The table below lists maximum atomic spin moments for 13 crystals that contain tantalum, calculated with PBE in VASP 6.6.1. Geometries come from an earlier relaxation with PBEsol. Mean atomic mass comes directly from the chemical formula, not from the calculations.

```
crystal,structure,max. spin moment of an atom (μB),mean atomic mass (u)
Ti3TaO8,Immm,0.269,37.71
Li2TaVGa2S8,C2/m,1.562,45.84
TaFeGe2O6,P4/mmm,2.173,47.80
TaCrO4,Cmmm,2.786,49.49
Zr4TaV3C4N4,P3m1,0.345,50.17
TaMoO4,P2_1/c,2.363,56.82
Zr2TaVC2N2,Pm,0.354,58.30
TiTa3O8,P2/m,0.477,59.89
Ta2NbCrN4,P3m1,1.407,70.35
Ti3Ta3C4,P3m1,0.331,73.45
TaNb2Co7Mo3,R3m,0.369,82.09
TaNbCo4,P-6m2,0.496,84.93
TiTa3Co8,P-4m2,0.370,88.52
```

Mean atomic mass does not follow maximum atomic spin moment in any clear way across this table. Of the crystals, 5 contain oxygen. Their maximum atomic spin moment averages 1.614 μB, against 0.654 μB for the remainder. TaCrO4 has the largest maximum atomic spin moment, 2.786 μB, and Ti3TaO8 the smallest, 0.269 μB. Not every crystal here is known to be makeable, since calculations of this kind do not show that. Some exist only on paper.